Films that contain zirconium: calculated density of states near the Fermi level and surface energy

The table below lists the density of states near the Fermi level and surface energy of 10 films that contain zirconium, calculated with LDA in CP2K 2026.2.

| crystal | crystal structure | film | DOS within 0.2 eV of the Fermi level (states/eV per atom) | surface energy (J/m²) |
|---|---|---|---|---|
| ZrNiSi2(100) | Pmn2_1 | 7.7 Å | 0.33 | 1.7 |
| ZrAlC2(110) | P4/mmm | 4.6 Å | 0.36 | 1.4 |
| ZrB12(001) | Fm-3m | 3.7 Å | 0.45 | 4.1 |
| ZrGeSb(101) | P4/nmm | 3.5 Å | 0.51 | 1.4 |
| ZrGe(100) | Pnma | 14.2 Å | 0.51 | 2.4 |
| ZrCuSiAs(100) | P4/nmm | 5.5 Å | 0.70 | 2.1 |
| ZrH(101) | P4_2/mmc | 8.1 Å | 0.82 | 1.8 |
| ZrCo2Si2(100) | I4/mmm | 7.4 Å | 0.99 | 3.1 |
| ZrTe(010) | Pnma | 3.7 Å | 1.10 | 1.0 |
| Zr3Si2(100) | P4/mbm | 3.6 Å | 1.17 | 2.6 |

Among the crystals considered, Zr3Si2(100) has the highest density of states near the Fermi level (1.17 states/eV per atom) and ZrNiSi2(100) the lowest (0.33 states/eV per atom). A comparison of the surface energy with the density of states near the Fermi level reveals no clear trend for the crystals listed.